### Effective electron mass and density of crystals of space group Fd-3m

The effective electron mass and density of 9 crystals of space group Fd-3m were calculated with PBE in VASP, and the results are collected in the following table.

| crystal | electron mass (mₑ) | density (g/cm³) |
|---|---|---|
| Lu2Ge2O7 | 0.311 | 8.348 |
| Ge2Bi2O7 | 0.592 | 8.231 |
| Ta2Cd2O7 | 0.311 | 7.985 |
| Nb2Pb2O7 | 0.922 | 7.499 |
| In2Ge2O7 | 0.169 | 6.710 |
| Ca2Ta2O7 | 0.719 | 6.301 |
| In2Si2O7 | 0.264 | 6.082 |
| Sc2Ti2O7 | 1.188 | 4.103 |
| RbAlO2 | 0.389 | 3.591 |

With 8.348 g/cm³, Lu2Ge2O7 has the highest density of all entries, whereas the density of RbAlO2, 3.591 g/cm³, is the lowest. Density and effective electron mass do not appear to be related in any clear way here. Among the entries, 3 crystals contain germanium. Their mean density is 7.763 g/cm³, against 5.927 g/cm³ for the rest of the table.